**Calculated basal-plane product of resistivity and mean free path and elastic constant C33 for crystals of space group I4/mmm**

This table holds calculated values of the basal-plane product of resistivity and mean free path and elastic constant C33 for 9 crystals of space group I4/mmm. The calculations were done in VASP at the PBEsol level.

| crystal | basal-plane product of resistivity and mean free path (×10⁻¹⁶ Ω m²) | C33 (GPa) |
|---|---|---|
| SrNi2Ge2 | 9.084 | 104 |
| Al | 5.099 | 112 |
| BaIr2P2 | 14.835 | 128 |
| YAg2 | 14.992 | 151 |
| Al4CuMo | 28.181 | 283 |
| TaNi2Si2 | 14.768 | 334 |
| MoSi2 | 59.041 | 524 |
| Zr2HfN3 | 6.830 | 607 |
| Hf2TaC3 | 13.128 | 645 |

MoSi2 has the largest basal-plane product of resistivity and mean free path of the table, 59.041 ×10⁻¹⁶ Ω m². At the other end is Al, with 5.099 ×10⁻¹⁶ Ω m². Knowing the elastic constant C33 of a crystal here tells us little about its basal-plane product of resistivity and mean free path.